Values of formation energy, lattice parameter a and density calculated for crystals of space group I4/mmm that contain germanium

The 7 crystals of space group I4/mmm that contain germanium in the table were treated with AM05 in VASP, and their formation energy, lattice parameter a and density are given as calculated.

| crystal | formation energy (eV/atom) | a (Å) | density (g/cm³) |
|---|---|---|---|
| SiGe2 | 0.32 | 3.19 | 5.6 |
| TiVGe | -0.63 | 3.56 | 6.5 |
| TiTaGe | -0.51 | 3.76 | 10.0 |
| ThGeSe | -1.30 | 4.02 | 9.1 |
| ThNi2Ge2 | -0.77 | 4.13 | 10.0 |
| ThGeTe | -1.01 | 4.17 | 9.1 |
| ThRu2Ge2 | -0.70 | 4.25 | 10.8 |

At the top of the lattice parameter a scale stands ThRu2Ge2 with 4.25 Å, at the bottom SiGe2 with 3.19 Å. Crystals with a higher density tend to have a larger lattice parameter a as well. TiTaGe is an exception: its density is higher than that of ThGeTe (10.0 g/cm³ against 9.1 g/cm³), yet its lattice parameter a is smaller (3.76 Å against 4.17 Å). Averaged over the 4 crystals that contain thorium, the lattice parameter a is 4.14 Å, against 3.50 Å for the rest.